## Calculated Debye temperature, longitudinal speed of sound and Poisson's ratio of crystals that contain chromium

Below are 13 crystals that contain chromium. For each, the Debye temperature, longitudinal speed of sound and Poisson's ratio were calculated. The calculations used CHGNet 0.3.0 in the chgnet package.

| crystal | elastic Debye temperature (K) | longitudinal speed of sound (km/s) | Poisson's ratio |
|---|---|---|---|
| LuCrFeO4 (R3m) | 309.8 | 5.1 | 0.391 |
| CrN (I4/mmm) | 415.4 | 5.9 | 0.383 |
| CrN (rock salt) | 437.6 | 6.0 | 0.374 |
| CrWO6 (Fm-3m) | 493.0 | 7.1 | 0.342 |
| MgCr2O4 (spinel) | 495.6 | 6.7 | 0.338 |
| TiTa2CrO8 (Imm2) | 400.1 | 5.3 | 0.325 |
| Cr3NiO6 (R3) | 504.0 | 6.4 | 0.325 |
| CrFe3O6 (R3) | 503.5 | 6.5 | 0.322 |
| LiCrS2 (P-3m1) | 369.3 | 5.4 | 0.320 |
| CrMoO6 (P4/mmm) | 614.3 | 8.0 | 0.291 |
| Mg2CrSeO8 (Amm2) | 394.2 | 5.0 | 0.278 |
| CrReO6 (P4/mmm) | 548.3 | 7.0 | 0.278 |
| Mg2CrSO8 (Amm2) | 465.8 | 5.5 | 0.238 |

The Debye temperature tends to follow the longitudinal speed of sound. It is mostly higher where the longitudinal speed of sound is higher. CrWO6 is an exception. Its longitudinal speed of sound is higher than that of Cr3NiO6, 7.1 km/s against 6.4 km/s. Yet its Debye temperature is lower, 493.0 K against 504.0 K. The Debye temperature is highest for CrMoO6 and lowest for LuCrFeO4. The values are 614.3 K and 309.8 K.

These calculations do not tell whether each crystal can be made. Some of them are only hypothetical.